Table of volume per atom, bulk modulus, longitudinal speed of sound and lattice parameter c for crystals of space group R3c that contain oxygen

Using UPET with PET-OMat-S, volume per atom, bulk modulus, longitudinal speed of sound and lattice parameter c were calculated for 17 crystals of space group R3c that contain oxygen. The table gives the results.

\begin{tabular}{lrrrr}
\hline
crystal & volume per atom (Å³) & bulk modulus (GPa) & longitudinal speed of sound (km/s) & c (Å) \\
\hline
MgSiO3 & 8.63 & 214.2 & 10.1 & 12.53 \\
ScAlO3 & 10.04 & 178.2 & 8.8 & 13.32 \\
ZnSiO3 & 8.69 & 230.4 & 8.7 & 12.51 \\
TiAlO3 & 9.75 & 192.1 & 8.6 & 13.32 \\
MgTiO3 & 10.52 & 151.8 & 8.1 & 13.93 \\
CrCoO3 & 9.43 & 194.3 & 7.9 & 13.39 \\
MnGeO3 & 10.38 & 165.3 & 7.1 & 13.20 \\
ZrMnO3 & 12.54 & 159.5 & 6.9 & 14.60 \\
CrRuO3 & 10.62 & 201.8 & 6.8 & 13.97 \\
MnSnO3 & 12.31 & 151.6 & 6.4 & 14.29 \\
CoSnO3 & 11.66 & 165.7 & 6.4 & 14.17 \\
LiNbO3 & 11.06 & 105.7 & 6.3 & 14.14 \\
NaNbO3 & 12.60 & 99.8 & 6.1 & 14.04 \\
LiTaO3 & 10.83 & 124.2 & 5.7 & 13.93 \\
TiInO3 & 11.97 & 117.7 & 5.6 & 13.78 \\
MnPtO3 & 11.51 & 163.5 & 5.3 & 13.81 \\
RuBiO3 & 12.36 & 144.4 & 4.7 & 12.72 \\
\hline
\end{tabular}

The longitudinal speed of sound mostly runs against the volume per atom here, with some exceptions. Compare ZrMnO3 with LiTaO3. The volume per atom of ZrMnO3 is 12.54 Å³, that of LiTaO3 10.83 Å³, and yet the longitudinal speed of sound of ZrMnO3 (6.9 km/s) is higher than that of LiTaO3 (5.7 km/s). A further exception: MnSnO3 has the larger volume per atom (12.31 Å³ against 11.51 Å³ for MnPtO3), but its longitudinal speed of sound (6.4 km/s) is higher than the 5.3 km/s of MnPtO3. Of all entries, NaNbO3 has the largest volume per atom (12.60 Å³) and MgSiO3 the smallest (8.63 Å³).